### Effective hole mass, shear modulus and maximum zone-centre phonon frequency without LO shift in crystals that contain gallium

Here we collect the effective hole mass, shear modulus and maximum zone-centre phonon frequency without LO shift of 11 crystals that contain gallium. The values come from calculations with PBEsol, run in VASP 6.6.1.

```
crystal             hole mass (mₑ)  shear modulus (GPa)  max. phonon at Γ, no LO shift (cm⁻¹)
ZnGa2Se4 (I-4)                0.26                26.30                                 253.8
Sc4GaN5 (I4/m)                0.39               141.33                                 569.6
Sc2GaInS6 (R3)                0.52                27.99                                 341.5
Al3GaSb2As2 (Pmm2)            0.14                33.81                                 356.4
AlGa4As2P3 (R3m)              0.17                47.63                                 438.7
GaCuSeS (Cc)                  0.23                34.00                                 335.2
GaBP2 (R3m)                   0.26                80.80                                 722.0
Al2GaBN4 (I-4)                0.62               144.50                                 787.0
Sc2AlGaN4 (P4/mmm)            0.25               159.01                                 723.0
Ga3CuP2S2 (P-4m2)             0.32                43.77                                 382.8
YAl2GaN4 (C2/m)               0.44               123.84                                 701.7
```

The shear modulus ranges from 26.30 GPa for ZnGa2Se4 to 159.01 GPa for Sc2AlGaN4. There is a trend between the shear modulus and the maximum zone-centre phonon frequency without LO shift. Crystals with a higher shear modulus mostly show a higher maximum zone-centre phonon frequency without LO shift. Sc4GaN5 and GaBP2 go against this trend. Sc4GaN5 has the higher shear modulus of the two, 141.33 GPa against 80.80 GPa. Yet its maximum zone-centre phonon frequency without LO shift is lower: 569.6 cm⁻¹ against 722.0 cm⁻¹. Crystals that contain nitrogen number 4. On average their shear modulus is 142.17 GPa, against 42.04 GPa for the others.